For 6 crystals that contain iron, the maximum atomic spin moment, degree of spin polarisation near the Fermi level and density of states near the Fermi level were computed at the LDA level with GPAW 26.7.0 with local orbitals. The values are given in the table. Structural relaxation had been performed beforehand with rev-vdW-DF2. The column for mean atomic mass followed from the composition alone and did not depend on the calculations.

| crystal | mean atomic mass (u) | max. spin moment of an atom (μB) | degree of spin polarisation (%) | DOS within 0.2 eV of the Fermi level (states/eV per atom) |
|---|---|---|---|---|
| TaFeS4 (P-6m2) | 60.84 | 1.310 | 14.1 | 0.671 |
| TaFeSe4 (P-6m2) | 92.11 | 1.505 | 17.1 | 0.712 |
| TaFeTe4 (P-6m2) | 124.53 | 1.634 | 16.8 | 0.816 |
| Fe2PCl (P4mm) | 44.53 | 1.979 | 31.6 | 0.732 |
| FeBr2 (CdI2 type) | 71.88 | 3.328 | 100.0 | 1.267 |
| FeCl2 (CdI2 type) | 42.25 | 3.377 | 100.0 | 0.947 |

The density of states near the Fermi level ranged from 0.671 states/eV per atom for TaFeS4 to 1.267 states/eV per atom for FeBr2. The data showed a general tendency for the maximum atomic spin moment to be larger where the density of states near the Fermi level was higher. Against this tendency, the density of states near the Fermi level of TaFeTe4 (0.816 states/eV per atom) exceeded that of Fe2PCl (0.732 states/eV per atom), while the maximum atomic spin moment of TaFeTe4, at 1.634 μB, was smaller than that of Fe2PCl, at 1.979 μB.